## Overview of density and volume per atom for crystals that contain rhenium

Below are 7 crystals that contain rhenium with their density and volume per atom, as calculated in VASP with LDA.

| crystal | density (g/cm³) | volume per atom (Å³) |
|---|---|---|
| AlFe2Re (Heusler) | 11.48 | 11.745 |
| Re3B (Cmcm) | 19.46 | 12.147 |
| Mn3Re3Sn2 (Pm) | 14.07 | 14.179 |
| ScTaV2Re2 (Imm2) | 12.56 | 15.435 |
| ReSeS (P6_3mc) | 9.31 | 17.673 |
| ReMoSe3S (P3m1) | 8.22 | 18.567 |
| ReWSe4 (P-6m2) | 9.87 | 19.243 |

On the whole, the density and the volume per atom move in opposite directions: a higher density tends to come with a smaller volume per atom. Mn3Re3Sn2 and AlFe2Re go the other way. Although the density of Mn3Re3Sn2 (14.07 g/cm³) is higher than that of AlFe2Re (11.48 g/cm³), the volume per atom of Mn3Re3Sn2 (14.179 Å³) is larger than that of AlFe2Re (11.745 Å³). The mean atomic mass explains this one. It is 120.11 u for Mn3Re3Sn2 and 81.22 u for AlFe2Re, and that difference outweighs the larger volume per atom of Mn3Re3Sn2, so Mn3Re3Sn2 ends up denser. The mean volume per atom is 18.494 Å³ for the 3 crystals that contain selenium and 13.377 Å³ for all other crystals in the table. The volume per atom ranges from 11.745 Å³ for AlFe2Re up to 19.243 Å³ for ReWSe4.